**Calculated surface energy and mean nearest-neighbour distance for films with (001) faces**

SevenNet calculations with SevenNet-l3i5 gave the surface energy and mean nearest-neighbour distance of the 11 films with (001) faces set out in the table.

<table>
<tr><th>crystal</th><th>crystal structure</th><th>film</th><th>surface energy (J/m²)</th><th>mean nearest-neighbour distance (Å)</th></tr>
<tr><td>Ni3Bi4(001)</td><td>C2/m</td><td>5.5 Å</td><td>0.141</td><td>2.662</td></tr>
<tr><td>Al12Mo(001)</td><td>Im-3</td><td>7.5 Å</td><td>0.980</td><td>2.703</td></tr>
<tr><td>NaMgSb(001)</td><td>P4/nmm</td><td>7.6 Å</td><td>0.157</td><td>3.097</td></tr>
<tr><td>YNbO4(001)</td><td>P2/c</td><td>10.6 Å</td><td>0.804</td><td>1.972</td></tr>
<tr><td>IrSi(001)</td><td>P2_13</td><td>9.5 Å</td><td>0.905</td><td>2.390</td></tr>
<tr><td>K3BrCl2(001)</td><td>Immm</td><td>6.9 Å</td><td>0.278</td><td>3.197</td></tr>
<tr><td>ZrO2(001)</td><td>P2_1/c</td><td>7.8 Å</td><td>1.121</td><td>2.019</td></tr>
<tr><td>TiO2(001)</td><td>P4_2/mnm</td><td>7.4 Å</td><td>1.510</td><td>1.879</td></tr>
<tr><td>AgBr(001)</td><td>rock salt</td><td>11.7 Å</td><td>0.093</td><td>2.856</td></tr>
<tr><td>W2MoSi6(001)</td><td>C222</td><td>13.3 Å</td><td>1.357</td><td>2.529</td></tr>
<tr><td>HfN(001)</td><td>rock salt</td><td>9.0 Å</td><td>1.329</td><td>2.189</td></tr>
</table>

The surface energy is highest for TiO2(001) (1.510 J/m²) and lowest for AgBr(001) (0.093 J/m²). Taken across the table, the crystals with the larger mean nearest-neighbour distance mostly show the lower surface energy. Compare W2MoSi6(001) and YNbO4(001). Although W2MoSi6(001) has the larger mean nearest-neighbour distance (2.529 Å, with 1.972 Å for YNbO4(001)), its surface energy is higher, at 1.357 J/m² against 0.804 J/m². The same happens with K3BrCl2(001) and Ni3Bi4(001). With 3.197 Å for K3BrCl2(001) against 2.662 Å for Ni3Bi4(001), K3BrCl2(001) has the larger mean nearest-neighbour distance, and still its surface energy (0.278 J/m²) is higher than that of Ni3Bi4(001) (0.141 J/m²). Taking only the 3 crystals that contain oxygen gives a mean surface energy of 1.145 J/m². The rest of the table gives 0.655 J/m². Ni3Bi4(001) and Al12Mo(001) have almost the same mean nearest-neighbour distance (2.662 Å and 2.703 Å), yet their values of surface energy differ clearly: 0.141 J/m² against 0.980 J/m².